Density of states near the Fermi level, volume per atom and density for a set of crystals of three elements

The following table gives calculated values for 15 crystals of three elements: the density of states near the Fermi level, volume per atom and density, obtained with r2SCAN in GPAW. The mean atomic mass is simply worked out from the formula, not obtained from the calculations.

\begin{tabular}{lrrrr}
\hline
crystal & DOS within 0.2 eV of the Fermi level (states/eV per atom) & volume per atom (Å³) & density (g/cm³) & mean atomic mass (u) \\
\hline
Ca2LiAl (Heusler) & 0.550 & 27.708 & 1.71 & 28.52 \\
CsTlCl3 (cubic perovskite) & 0.191 & 33.281 & 4.43 & 88.73 \\
GeSnP2 (I-42d) & 0.231 & 22.733 & 4.63 & 63.32 \\
NbSiC2 (P3m1) & 0.330 & 12.194 & 4.94 & 36.25 \\
AlBAs2 (P-3m1) & 0.337 & 15.293 & 5.09 & 46.91 \\
ScNbSi (Fmmm) & 0.467 & 17.636 & 5.21 & 55.32 \\
Ti2SiGe (Pmn2\_1) & 0.280 & 15.349 & 5.31 & 49.11 \\
LiAg2Sb (Heusler) & 0.092 & 19.070 & 7.50 & 86.11 \\
Ti3Cu5Mo2 (P3m1) & 0.935 & 14.176 & 7.65 & 65.32 \\
NbMoC2 (P4/mmm) & 0.454 & 10.785 & 8.19 & 53.22 \\
InAuO (Cmme) & 0.068 & 20.350 & 8.92 & 109.26 \\
CaPbBi2 (P4/mmm) & 0.525 & 30.652 & 9.01 & 166.31 \\
Ti3Ta2Cu5 (P3m1) & 0.935 & 14.914 & 9.17 & 82.32 \\
TiNi2Au (Heusler) & 0.938 & 13.389 & 11.23 & 90.56 \\
Ta3W2C5 (C2/m) & 0.341 & 10.848 & 14.86 & 97.06 \\
\hline
\end{tabular}

On the whole, the density and the mean atomic mass rise together: where the density is higher, the mean atomic mass is mostly higher too. Compare NbMoC2 with CsTlCl3: the density is higher for NbMoC2 (8.19 g/cm³) than for CsTlCl3 (4.43 g/cm³), while the mean atomic mass of NbMoC2 (53.22 u) is lower than that of CsTlCl3 (88.73 u). This is an exception to the tendency. With a volume per atom of 33.281 Å³, the atoms of CsTlCl3 are spread more widely than those of NbMoC2 at 10.785 Å³. This is why CsTlCl3 is the less dense of the two even though its atoms are heavier.